Gap between filled and empty levels and maximum shift of a host atom across point defects in crystals that contain aluminium

For 8 point defects in crystals that contain aluminium I calculated the gap between filled and empty levels and maximum shift of a host atom with r2SCAN, using the unnamed code. The results are in the table below.

```
crystal       crystal structure                                                                                        defect  gap between filled and empty levels (eV)  max. shift of a host atom (Å)
Al2Ga2GeO8                 C2/m                                                                  Ga vacancy, cell of 25 atoms                                      0.59                          0.234
Al5GaP6                      Cm                                             Ga-on-Al antisite (site 3 of 5), cell of 48 atoms                                      1.92                          0.003
Zn3AlInO6                   R3m                                                              O interstitial, cell of 34 atoms                                      1.61                          0.699
Al5GaAs3P2N                  Cm                                              P-on-As antisite (site 2 of 3), cell of 36 atoms                                      0.47                          0.068
Al2In2AsP3                   Cm  P vacancy (next to 1 Al and 3 In), +0.5% biaxial strain in the (001) plane, cell of 47 atoms                                      0.00                          0.590
Y3Sc2Al3O12               Ia-3d                                                            Sc-on-Y antisite, cell of 80 atoms                                      4.61                          0.104
Al2Ga3BSb5As                 Cm                                                              B interstitial, cell of 25 atoms                                      0.00                          0.740
AlGaIn2N4                  P2_1                                                             Al interstitial, cell of 33 atoms                                      0.00                          1.444
```

Averaged over the 3 crystals that contain oxygen, the gap between filled and empty levels is 2.27 eV, against 0.48 eV for the rest. I see a general tendency for a larger gap between filled and empty levels to go with a smaller maximum shift of a host atom. The O interstitial in Zn3AlInO6 does not fit the trend. Compared with the P-on-As antisite in Al5GaAs3P2N, its gap between filled and empty levels is larger (1.61 eV against 0.47 eV), while its maximum shift of a host atom is larger (0.699 Å against 0.068 Å).